Data on density of states near the Fermi level and formation energy for crystals that contain tin

For 12 crystals that contain tin, the density of states near the Fermi level and formation energy were calculated with r2SCAN using GPAW 26.7.0 and are given below. Mean atomic masses follow from the composition and are not outputs of the calculations.

```
crystal,structure,DOS within 0.2 eV of the Fermi level (states/eV per atom),mean atomic mass (u),formation energy (eV/atom)
Sr2TaSnO6,P4/mmm,0.18,57,-2.7607
HfTaSnO6,Imm2,0.11,64,-2.6866
ZrSnTe4,Cmmm,0.44,120,-0.4301
Ag2SnPbS4,C2/m,0.19,84,-0.3699
SnP3,R-3m,0.21,53,-0.0278
HfSi2SnC2,Imm2,0.16,63,-0.0028
In2CuAuSn4,P-3m1,0.34,121,0.0033
AuSn,P4/mmm,0.43,158,0.0785
CuAg2Sn,Pmmn,0.27,99,0.0845
SiGeSn,Imm2,0.04,73,0.1043
SnPb,CsCl type,0.58,163,0.1581
GeSn3,I-42d,0.48,107,0.1990
```

A higher density of states near the Fermi level mostly goes with a higher mean atomic mass. Compared with SiGeSn, SnP3 has a higher density of states near the Fermi level, 0.21 states/eV per atom against 0.04 states/eV per atom, and nevertheless a lower mean atomic mass, 53 u against 73 u. Among these crystals, the density of states near the Fermi level of SnPb is highest, at 0.58 states/eV per atom. That of SiGeSn is lowest, at 0.04 states/eV per atom.